Basal-plane thermal expansion coefficient at 300 K and effective hole mass of crystals of space group P6_3/mmc

This table holds calculated basal-plane thermal expansion coefficient at 300 K and effective hole mass for 14 crystals of space group P6_3/mmc. The method was PBEsol, and the program was VASP 6.6.1.

```
crystal  basal-plane thermal expansion coefficient at 300 K (×10⁻⁶/K)  hole mass (mₑ)
Li3N                                                               29           1.150
BaLiBi                                                             24           0.112
LiNbS2                                                              8           0.582
AlInO3                                                              7           1.440
NaNbSe2                                                             9           0.761
CaSe                                                               10           0.394
Li3Sb                                                              21           0.439
ScInO3                                                              5           1.401
C                                                                   1           0.454
BaLiAs                                                             20           0.194
GaInO3                                                              7           1.549
Li3P                                                               24           0.653
Li3As                                                              25           0.492
Si                                                                  2           0.287
```

No clear link between basal-plane thermal expansion coefficient at 300 K and effective hole mass appears here. Split by whether they contain lithium, the crystals give mean basal-plane thermal expansion coefficients at 300 K of 22 ×10⁻⁶/K for the 7 that do and 6 ×10⁻⁶/K for the others.